Results for films that contain aluminium: band gap, electron affinity and ionisation energy

Collected below are the band gap, electron affinity and ionisation energy of 16 films that contain aluminium, obtained from PBEsol+D3 calculations carried out with SIESTA. Before these calculations, all structures were relaxed with PBE.

<table>
<tr><th>crystal</th><th>crystal structure</th><th>film</th><th>band gap (eV)</th><th>electron affinity (eV)</th><th>ionisation energy (eV)</th></tr>
<tr><td>Al2O3(100)</td><td>C2/m</td><td>5.8 Å</td><td>4.040</td><td>3.079</td><td>7.12</td></tr>
<tr><td>AlGaO3(11-20)</td><td>R3c</td><td>9.9 Å</td><td>2.067</td><td>5.010</td><td>7.08</td></tr>
<tr><td>AlGa5N6(10-10)</td><td>P31m</td><td>14.4 Å</td><td>1.988</td><td>3.892</td><td>5.88</td></tr>
<tr><td>LaAlO3(100)</td><td>I4/mcm</td><td>5.4 Å</td><td>3.721</td><td>1.938</td><td>5.66</td></tr>
<tr><td>AlN(110)</td><td>zinc blende</td><td>7.8 Å</td><td>2.281</td><td>3.237</td><td>5.52</td></tr>
<tr><td>AlIn2P3(11-20)</td><td>P3m1</td><td>6.2 Å</td><td>0.699</td><td>4.679</td><td>5.38</td></tr>
<tr><td>AlGa2AsP2(11-20)</td><td>P3m1</td><td>7.9 Å</td><td>1.198</td><td>4.096</td><td>5.29</td></tr>
<tr><td>AlAs(110)</td><td>zinc blende</td><td>6.1 Å</td><td>0.264</td><td>5.023</td><td>5.29</td></tr>
<tr><td>InAlN2(11-20)</td><td>P3m1</td><td>8.3 Å</td><td>0.979</td><td>4.253</td><td>5.23</td></tr>
<tr><td>AlInAsP(11-20)</td><td>R3m</td><td>6.2 Å</td><td>0.460</td><td>4.697</td><td>5.16</td></tr>
<tr><td>AlIn2As2P(11-20)</td><td>P3m1</td><td>8.4 Å</td><td>1.299</td><td>3.854</td><td>5.15</td></tr>
<tr><td>AlGa2SbAs2(010)</td><td>Cm</td><td>4.2 Å</td><td>1.545</td><td>3.591</td><td>5.14</td></tr>
<tr><td>AlSb(110)</td><td>zinc blende</td><td>8.8 Å</td><td>0.760</td><td>3.992</td><td>4.75</td></tr>
<tr><td>Al2InSb3(11-20)</td><td>P3m1</td><td>6.7 Å</td><td>0.168</td><td>4.584</td><td>4.75</td></tr>
<tr><td>GaAlSb2(11-20)</td><td>R3m</td><td>11.0 Å</td><td>0.592</td><td>4.000</td><td>4.59</td></tr>
<tr><td>AlGa4Sb5(11-20)</td><td>R3m</td><td>8.8 Å</td><td>0.681</td><td>3.859</td><td>4.54</td></tr>
</table>

No crystal in the table exceeds AlAs(110) in electron affinity (5.023 eV), and none falls below LaAlO3(100) (1.938 eV). Broadly speaking, band gap and electron affinity move in opposite directions: the crystals whose band gap is larger mostly show a smaller electron affinity. Counter to this trend, the band gap of AlGaO3(11-20) (2.067 eV) is larger than that of AlGa4Sb5(11-20) (0.681 eV), and yet the electron affinity of AlGaO3(11-20) (5.010 eV) is larger than that of AlGa4Sb5(11-20) (3.859 eV). The 3 crystals that contain oxygen have a mean electron affinity of 3.342 eV, compared with 4.135 eV for the rest.